# Table: formation energy, volume per atom and density of crystals that contain tantalum

For 7 crystals that contain tantalum, the formation energy, volume per atom and density were calculated with PBE using SIESTA 5.4.2, and the results are collected in the table below. PBE usually gives volumes slightly larger than measured, and so densities slightly too low.

```
crystal	structure	formation energy (eV/atom)	volume per atom (Å³)	density (g/cm³)
Ta3Mo3N4	P4mm	-0.881	11.8	12.5
TaSiGe2	R3m	0.627	23.4	6.3
TiTa2MoO8	Imm2	-2.690	11.7	7.5
TaPO4	Cmmm	-1.853	9.8	7.8
Ta5NbN6	R3	-0.965	13.2	11.4
SrLi2TaNbS7	Cmmm	-1.216	20.6	4.0
TaVN2	P31m	-1.282	10.6	10.2
```

The largest volume per atom here is that of TaSiGe2, 23.4 Å³, and the smallest is found for TaPO4, 9.8 Å³. If the crystals are compared in pairs, the one with the higher formation energy usually also has the larger volume per atom.

The trend does not hold everywhere. Compare Ta3Mo3N4 and SrLi2TaNbS7, with a formation energy of -0.881 eV/atom and -1.216 eV/atom respectively. Although Ta3Mo3N4 has the higher formation energy, its volume per atom of 11.8 Å³ is smaller than the 20.6 Å³ found for SrLi2TaNbS7. Of the crystals in the table, 3 contain nitrogen. Their mean volume per atom is 11.9 Å³, whereas that of the rest is 16.4 Å³.